## Calculated electron affinity and ionisation energy of films that contain arsenic

The table below lists the electron affinity and ionisation energy of 7 films that contain arsenic, all calculated with r2SCAN+D3(BJ) in GPAW 26.7.0. The structures used here come from an earlier relaxation with r2SCAN, a different method from the one used for the values.

| crystal | crystal structure | film | electron affinity (eV) | ionisation energy (eV) |
|---|---|---|---|---|
| BAs(110) | zinc blende | 8.5 Å | 4.71 | 5.416 |
| Al3As2P(11-20) | P3m1 | 7.9 Å | 4.18 | 5.766 |
| AlIn2As3(100) | I-4m2 | 10.5 Å | 4.11 | 5.198 |
| AlGa2As2P(010) | Imm2 | 7.9 Å | 4.06 | 5.476 |
| AlGa2SbAs2(100) | I-4m2 | 8.2 Å | 3.97 | 5.016 |
| AlGa4As5(010) | Cm | 4.0 Å | 3.59 | 5.597 |
| GaInAs2(11-20) | R3m | 4.2 Å | 3.52 | 5.451 |

No crystal in the table has an electron affinity above that of BAs(110), which comes to 4.71 eV, and none falls below that of GaInAs2(11-20), at 3.52 eV. There is no obvious pattern linking the electron affinity to the ionisation energy in this set. Those 4 crystals that contain gallium come out at 3.79 eV for the mean electron affinity, and the remaining crystals at 4.33 eV.